**Calculated formation energy, density and volume per atom of crystals of space group Pmm2**

This table covers 7 crystals of space group Pmm2. For each it gives formation energy, density and volume per atom, as calculated with LDA using VASP 6.6.1.

| crystal | formation energy (eV/atom) | density (g/cm³) | volume per atom (Å³) |
|---|---|---|---|
| Zr2TeN | −1.06 | 7.7 | 17.5 |
| AlWN2 | −0.77 | 10.6 | 9.4 |
| ZrTa3Si4 | −0.36 | 9.7 | 15.9 |
| ZrPtSiGe | −0.69 | 9.8 | 16.4 |
| ZrTi2MoSi4 | −0.48 | 5.5 | 15.0 |
| Ni3Cu3Sn2 | −0.13 | 9.9 | 12.6 |
| Al2In2AsP3 | −0.38 | 4.1 | 22.9 |

A larger volume per atom goes with a lower density in most cases here. ZrPtSiGe and ZrTi2MoSi4 go against this. The volume per atom of ZrPtSiGe is larger, 16.4 Å³ against 15.0 Å³. Yet its density is higher, 9.8 g/cm³ against 5.5 g/cm³. The higher density of ZrPtSiGe comes from heavier atoms. Their mean mass is 97 u, against 49 u for ZrTi2MoSi4. This outweighs the larger volume per atom of ZrPtSiGe. Density is mean atomic mass divided by volume per atom. The volume per atom ranges from 9.4 Å³ for AlWN2 to 22.9 Å³ for Al2In2AsP3.